### Table of mean nearest-neighbour distance and maximum zone-centre phonon frequency without LO shift for crystals of space group P3m1

This table gives mean nearest-neighbour distance and maximum zone-centre phonon frequency without LO shift for 12 crystals of space group P3m1. None of these values are measured. They come from SevenNet-l3i5 calculations carried out in SevenNet. Keep in mind that the mean atomic mass is taken from the formula and is not an outcome of the calculations.

```
crystal,mean nearest-neighbour distance (Å),"max. phonon at Γ, no LO shift (cm⁻¹)",mean atomic mass (u)
ZnGeN2,1.8945,726.0,41.51
Mg2Mn2Te3Se,2.8587,228.6,77.53
Ge2Sn5C3,2.3807,557.6,77.48
Ti2NbMo3N6,2.1227,614.3,46.71
Zr2HfCN2,2.2824,571.2,66.83
GeSn2C5,1.7975,1180.0,46.26
La3FeO6,2.2842,615.5,56.86
Cd2TeSe,2.7378,164.2,107.85
In3BN4,1.9512,1101.5,51.41
CuSbTeSe,2.5621,215.4,97.97
Cu2SeS,2.3034,349.4,59.53
BeCd5Se3S3,2.5093,516.4,75.35
```

Crystals with a higher maximum zone-centre phonon frequency without LO shift mostly have a smaller mean nearest-neighbour distance, though this is a tendency and not a strict rule. Compare Mg2Mn2Te3Se with Cd2TeSe. Although Mg2Mn2Te3Se has the higher maximum zone-centre phonon frequency without LO shift (228.6 cm⁻¹ versus 164.2 cm⁻¹), its mean nearest-neighbour distance of 2.8587 Å is larger than the 2.7378 Å of Cd2TeSe. The maximum zone-centre phonon frequency without LO shift ranges from 164.2 cm⁻¹ for Cd2TeSe to 1180.0 cm⁻¹ for GeSn2C5. Of the crystals in the table, 3 contain tellurium. Their mean maximum zone-centre phonon frequency without LO shift is 202.7 cm⁻¹, while the others average 692.4 cm⁻¹.